## Maximum zone-centre phonon frequency without LO shift and volume per atom in crystals of space group R3m

This entry collects maximum zone-centre phonon frequency without LO shift and volume per atom for 13 crystals of space group R3m. None of the values is measured: I calculated all of them in CP2K 2026.2 with PBE.

```
crystal      max. phonon at Γ, no LO shift (cm⁻¹)  volume per atom (Å³)
CrAgSe2                                    271.81                21.737
Hg2TeSe                                    148.80                34.129
AlGa2In2Sb5                                305.31                32.893
La2PdPtBi2                                 138.47                28.494
LiCuIBr                                    332.35                27.406
Si3Ge                                      485.33                21.205
YGaN2                                      621.00                15.266
ZnSnN2                                     577.55                14.305
SrHfO3                                     551.06                14.023
GaInAs2                                    241.67                26.910
CdSnTeS                                    161.98                27.584
HfSiGe2                                    330.59                25.259
AlInSbAs                                   330.53                29.914
```

Where one crystal has a higher maximum zone-centre phonon frequency without LO shift than another, its volume per atom is usually smaller. The volume per atom of AlGa2In2Sb5 is larger than that of CdSnTeS (32.893 Å³ against 27.584 Å³), even though AlGa2In2Sb5 has the higher maximum zone-centre phonon frequency without LO shift (305.31 cm⁻¹ against 161.98 cm⁻¹). Averaged over the 3 crystals that contain indium, the volume per atom comes to 29.906 Å³, against 22.941 Å³ for the rest. Of the crystals listed, Hg2TeSe has the largest volume per atom, 34.129 Å³, and SrHfO3 the smallest, 14.023 Å³. Densities from PBE are usually slightly too low, since its volumes are usually slightly larger than measured.